Crystals that contain germanium: volume per atom and density

This section collects volume per atom and density for 11 crystals that contain germanium. The values are results of r2SCAN calculations carried out with the unnamed code. Unlike the other columns, the mean atomic mass is taken from the formula and not from the calculations.

| crystal | mean atomic mass (u) | volume per atom (Å³) | density (g/cm³) |
|---|---|---|---|
| Si3Ge (R3m) | 39 | 20.7 | 3.14 |
| BaAlGeH (P3m1) | 59 | 21.5 | 4.59 |
| Y2GeH2 (P-3m1) | 50 | 17.7 | 4.73 |
| Ge3N4 (P6_3/m) | 39 | 12.3 | 5.27 |
| BeGeSb2 (P-4m2) | 81 | 25.4 | 5.31 |
| Ge7Sn (Amm2) | 78 | 24.3 | 5.36 |
| LaRhGe3 (I4mm) | 92 | 19.8 | 7.69 |
| Ni3Ge (Cu3Au type) | 62 | 11.0 | 9.36 |
| WGe (rock salt) | 128 | 16.8 | 12.68 |
| Pt2Ge (antifluorite) | 154 | 16.5 | 15.50 |
| Pt2Ge (P-62m) | 154 | 15.5 | 16.55 |

There is a general tendency for the mean atomic mass to be higher in crystals whose density is higher. An exception is found in Ge3N4 and BaAlGeH. The density is 5.27 g/cm³ for Ge3N4 and 4.59 g/cm³ for BaAlGeH, so Ge3N4 has the higher density, while its mean atomic mass, 39 u, is lower than that of BaAlGeH, 59 u. Although the atoms of BaAlGeH are heavier than those of Ge3N4, BaAlGeH is the less dense of the two. This follows from the volume per atom, which is 21.5 Å³ for BaAlGeH and 12.3 Å³ for Ge3N4. Since density is mean atomic mass over volume per atom, the larger volume outweighs the heavier atoms. Among these crystals, Pt2Ge (P-62m) has the highest density (16.55 g/cm³), while Si3Ge has the lowest (3.14 g/cm³).